Survey of elastic constant C13, minimum optical phonon frequency, Young's modulus and mean nearest-neighbour distance in crystals of space group P4/mmm

Each row gives the calculated elastic constant C13, minimum optical phonon frequency, Young's modulus and mean nearest-neighbour distance for one of 9 crystals of space group P4/mmm. The calculations used SevenNet-0, run in SevenNet 0.13.0.

| crystal | C13 (GPa) | min. optical phonon at Γ (cm⁻¹) | Young's modulus (GPa) | mean nearest-neighbour distance (Å) |
|---|---|---|---|---|
| Al2FeRu | 121.6 | 138 | 180.8 | 2.552 |
| Ni2Cu2N | 154.3 | 94 | 146.2 | 2.019 |
| TaCo6Mo | 206.7 | 90 | 182.5 | 2.554 |
| Ga2FePt | 107.6 | 77 | 86.2 | 2.586 |
| Ba2ZrSnO6 | 85.8 | 77 | 213.7 | 2.272 |
| SrCa6Pb | 15.2 | 23 | 16.6 | 3.641 |
| Sr6SeCN2 | 18.8 | −150 | 65.3 | 2.732 |
| Mg2HfTiO6 | 104.3 | −293 | 190.7 | 2.115 |
| K2TiWO6 | 66.6 | −321 | 253.4 | 2.106 |

- The minimum optical phonon frequency and the elastic constant C13 broadly increase together across the table.
- The trend does not hold for Al2FeRu against TaCo6Mo. Although Al2FeRu has a higher minimum optical phonon frequency, 138 cm⁻¹ compared with 90 cm⁻¹, its elastic constant C13 of 121.6 GPa is lower than the 206.7 GPa of TaCo6Mo.
- SrCa6Pb and Mg2HfTiO6 form a further exception. Although SrCa6Pb has a higher minimum optical phonon frequency (23 cm⁻¹, compared with −293 cm⁻¹ for Mg2HfTiO6), its elastic constant C13 is lower: 15.2 GPa, compared with 104.3 GPa.

The phonon frequencies in this table follow the usual convention, with imaginary frequencies shown as negative numbers. Where these occur, the structure is unstable in its present form.